Calculated values of Poisson's ratio, formation energy and volume per atom: crystals that contain tantalum

This entry collects Poisson's ratio, formation energy and volume per atom for 9 crystals that contain tantalum. The values come from MACE-MPA-0 calculations carried out in MACE 0.3.16.

| crystal | structure | Poisson's ratio | formation energy (eV/atom) | volume per atom (Å³) |
|---|---|---|---|---|
| TaSiSb | P4/nmm | 0.2645 | -0.2818 | 18.29 |
| TaNb4CN4 | P3m1 | 0.3278 | -0.8753 | 11.05 |
| La5YTa2O14 | C2/m | 0.2777 | -3.5360 | 14.97 |
| TaMoC2 | P-6m2 | 0.3585 | -0.1990 | 10.95 |
| Ta3Nb3As2P4 | Cm | 0.2618 | -0.8029 | 16.16 |
| Ca2LaTaO6 | C2/m | 0.3248 | -3.2569 | 14.64 |
| ScTaO4 | P2/c | 0.3190 | -3.3691 | 11.97 |
| Ta2Co9W | R3m | 0.2966 | -0.1784 | 11.99 |
| TaAlRu2 | Heusler | 0.2886 | -0.7290 | 14.76 |

The Poisson's ratio and the volume per atom tend to move in opposite directions across the table. Compare TaSiSb and Ta3Nb3As2P4: the volume per atom is larger for TaSiSb (18.29 Å³ as opposed to 16.16 Å³), yet the Poisson's ratio of TaSiSb is higher, at 0.2645 against 0.2618. The highest Poisson's ratio here belongs to TaMoC2 (0.3585), and the lowest to Ta3Nb3As2P4 (0.2618).

Not all of these crystals need be possible to make. Calculations like these do not decide that, and some exist only on paper.